**Results for crystals of space group I4/m: density and lattice parameter a**

Listed below are the density and lattice parameter a of 8 crystals of space group I4/m, each of them calculated at the PET-OMAD-S+D3(BJ) level with UPET.

```
crystal    density (g/cm³)  a (Å)
Mg5TeSe4              4.59   8.64
Sr2HfTiO6             6.70   5.55
YAl4N5                4.66   6.59
Ba2CaTeO6             6.09   5.91
Sr2VIrO6              7.55   5.40
Ba2CaWO6              6.91   5.85
Sr2MgWO6              6.63   5.50
Ba2CaMoO6             5.93   5.83
```

- Of all the crystals listed, Mg5TeSe4 shows the largest lattice parameter a (8.64 Å), while the smallest lattice parameter a belongs to Sr2VIrO6 (5.40 Å).
- In most cases, a crystal whose density is higher than that of another has the smaller lattice parameter a of the two, though some pairs depart from this pattern.
- An exception can be seen in Ba2CaWO6 compared with Sr2MgWO6, since Ba2CaWO6 has a higher density (6.91 g/cm³ as opposed to 6.63 g/cm³) but a larger lattice parameter a (5.85 Å as opposed to 5.50 Å).
- For the 3 crystals that contain strontium, the lattice parameter a averages 5.48 Å, whereas for the remaining crystals it averages 6.56 Å.